### Density of states near the Fermi level and defect formation energy in point defects in crystals that contain tin

What follows is a table of density of states near the Fermi level and defect formation energy for 12 point defects in crystals that contain tin, all of it calculated with PBE+D3(BJ) in GPAW.

| crystal | crystal structure | defect | DOS within 0.4 eV of the Fermi level (states/eV per atom) | defect formation energy (eV) |
|---|---|---|---|---|
| NbSnSeS3 | P3m1 | Se vacancy, cell of 23 atoms | 0.28 | 2.231 |
| CuSn3O4 | P4mm | O vacancy (next to 2 Cu), cell of 31 atoms | 0.17 | 2.231 |
| TaSnSe4 | P-3m1 | Sn-on-Se antisite (next to 3 Ta), cell of 24 atoms | 0.42 | 2.032 |
| TiTaSnS6 | P3m1 | Ti vacancy, cell of 35 atoms | 0.40 | 7.486 |
| NbSnS4 | P-3m1 | S vacancy (next to 3 Nb), cell of 23 atoms | 0.28 | 2.591 |
| GeSnSe4 | P2/m | Se-on-Ge antisite, +1.5% biaxial strain in the (100) plane, cell of 24 atoms | 0.21 | 0.742 |
| SnO | P4/nmm | O vacancy, cell of 31 atoms | 0.06 | 1.188 |
| Sn2TeSeS2 | P3m1 | Te vacancy, cell of 23 atoms | 0.31 | 0.606 |
| NbSn2Se2S4 | P3m1 | Sn interstitial, cell of 37 atoms | 0.36 | 0.855 |
| Nb3SnS8 | Imm2 | S vacancy (site 3 of 4), cell of 23 atoms | 0.42 | 2.662 |
| Mo3SnS8 | P-6m2 | S-on-Mo antisite (site 2 of 2), cell of 36 atoms | 0.15 | 5.136 |
| TiSnS4 | P2/m | S-on-Sn antisite, cell of 24 atoms | 0.13 | 1.991 |

The defect formation energies range from 0.606 eV for the Te vacancy in Sn2TeSeS2 up to 7.486 eV for the Ti vacancy in TiTaSnS6. There is no obvious pattern connecting the defect formation energy with the density of states near the Fermi level in this set. The 5 crystals that contain selenium average 1.293 eV in defect formation energy. The remaining ones average 3.326 eV. These are neutral defects, with energies counted for atoms exchanged with the pure elements.